Density of states near the Fermi level, shear modulus and mean nearest-neighbour distance for crystals that contain niobium

For 9 crystals that contain niobium, the table gives the density of states near the Fermi level, shear modulus and mean nearest-neighbour distance, as calculated with r2SCAN in the unnamed plane-wave code. These calculations do not show whether all of these crystals can be made. Some of them exist only on paper.

| crystal | structure | DOS within 0.2 eV of the Fermi level (states/eV per atom) | shear modulus (GPa) | mean nearest-neighbour distance (Å) |
|---|---|---|---|---|
| NbC | zinc blende | 0.4 | 77.1 | 2.0925 |
| Nb2WCN2 | P-6m2 | 0.2 | 198.1 | 2.1867 |
| TaNb3N4 | P-6m2 | 0.2 | 218.2 | 2.2060 |
| Ba2ZrNbO6 | P4/mmm | 0.2 | 97.0 | 2.2316 |
| HfNbB2 | R-3m | 0.4 | 124.2 | 2.3354 |
| NbAs | WC type | 0.2 | 104.1 | 2.6283 |
| Nb3W5 | R32 | 0.7 | 73.8 | 2.6353 |
| TaNbRuW | F-43m | 0.4 | 119.1 | 2.7561 |
| Ta2Nb3 | R-3m | 1.2 | 51.3 | 2.8209 |

The shear modulus is highest for TaNb3N4 (218.2 GPa) and lowest for Ta2Nb3 (51.3 GPa). Density of states near the Fermi level and shear modulus mostly run opposite: a higher density of states near the Fermi level usually means a lower shear modulus. HfNbB2 and Ba2ZrNbO6 go against this. HfNbB2 has the higher density of states near the Fermi level (0.4 states/eV per atom against 0.2 states/eV per atom), yet its shear modulus is higher: 124.2 GPa against 97.0 GPa.